**Point defects in crystals that contain aluminium compared by distance to the site's neighbours and change in volume per atom**

Using GPAW 26.7.0 at the PBEsol level, we have calculated the distance to the site's neighbours and change in volume per atom of 14 point defects in crystals that contain aluminium, and the table below sets them side by side.

```
crystal       crystal structure                      defect  mean distance to neighbours (Å)  change in volume (%)
Al4CuPt                    I422  Sn-doped, cell of 24 atoms                           3.0455                   1.9
Ti4AlSi3                 I4/mmm                    6.25% Ta                           2.7474                   0.4
TiNbAl6                    C2/m                    16.7% Zn                           2.7931                  −1.1
AlGaSbAs                   P3m1  Cd-doped, cell of 48 atoms                           2.6772                   0.4
Al2In2AsN3                   Pm  Te-doped, cell of 32 atoms                           2.6319                   2.3
Al4AsP3                     R3m  Sb-doped, cell of 32 atoms                           2.5614                   1.6
AlGa3SbAs3                   Pm  Cd-doped, cell of 32 atoms                           2.6240                   0.6
TiTaAlC                   P-3m1                      25% Nb                           2.1736                   0.3
AlGaIn2S6                    R3  Mo-doped, cell of 30 atoms                           2.4720                  −1.3
AlCuRu             half-Heusler  Cd-doped, cell of 24 atoms                           2.4897                   1.4
SrAl4                    I4/mmm   Y-doped, cell of 25 atoms                           3.4286                  −2.0
Al2B3N5                     R3m  Si-doped, cell of 40 atoms                           1.7656                   1.9
AlGa3Sb4                    R3m  Pb-doped, cell of 32 atoms                           2.8871                   2.5
Al3Ga2Sb2As3                R3m  Si-doped, cell of 30 atoms                           2.4622                   0.0
```

Within this set of crystals, the distance to the site's neighbours and the change in volume per atom vary without any clear connection between them. Of the crystals in the table, Y-doped SrAl4 has the largest distance to the site's neighbours, 3.4286 Å, and Si-doped Al2B3N5 the smallest, 1.7656 Å. The crystals Mo-doped AlGaIn2S6 and Cd-doped AlCuRu have nearly the same distance to the site's neighbours, 2.4720 Å and 2.4897 Å, yet their change in volume per atom differs clearly, at −1.3 % for Mo-doped AlGaIn2S6 and 1.4 % for Cd-doped AlCuRu.